This table collects calculated maximum gap near the Fermi level, change in volume per atom and distance to the site's neighbours for 8 point defects in crystals that contain cadmium, obtained with AM05 as implemented in SIESTA.

| crystal | crystal structure | defect | max. gap near the Fermi level (eV) | change in volume (%) | mean distance to neighbours (Å) |
|---|---|---|---|---|---|
| Li2ZnCdP2 | R3m | Al-doped, +2% biaxial strain in the (0001) plane, cell of 24 atoms | 1.0 | 0.07 | 2.490 |
| Sr3CdF8 | Pm-3m | Hg-doped, cell of 48 atoms | 4.3 | 0.46 | 2.452 |
| CsCdF3 | R-3m | Ca-doped, +3% biaxial strain in the (111) plane, cell of 40 atoms | 3.0 | -1.53 | 2.977 |
| ZnCd5Se6 | R3 | In-doped, cell of 24 atoms | 0.5 | 1.55 | 2.764 |
| MgZn2CdO4 | Pmm2 | Ga-doped, −3% biaxial strain in the (100) plane, cell of 32 atoms | 0.9 | -0.63 | 1.886 |
| ZnCd2Te3 | P3m1 | In-doped, cell of 24 atoms | 0.4 | 3.27 | 2.956 |
| CdS | I-4m2 | Li-doped, +2% biaxial strain in the (001) plane, cell of 32 atoms | 1.3 | -1.26 | 2.477 |
| CdAs2 | I4_122 | 6.25% Bi | 0.3 | 1.77 | 2.838 |

There is a tendency for the change in volume per atom to be smaller where the maximum gap near the Fermi level is larger. This does not hold for Hg-doped Sr3CdF8 and Ga-doped MgZn2CdO4. The maximum gap near the Fermi level of Hg-doped Sr3CdF8 is larger (4.3 eV against 0.9 eV), while its change in volume per atom is larger (0.46 % against -0.63 %).

Split by whether they contain zinc, the crystals give mean values of maximum gap near the Fermi level of 0.7 eV for the 4 that do and 2.2 eV for those that do not. At 4.3 eV, the maximum gap near the Fermi level of Hg-doped Sr3CdF8 is the largest in the table, while CdAs2 with 6.25% Bi has the smallest, 0.3 eV.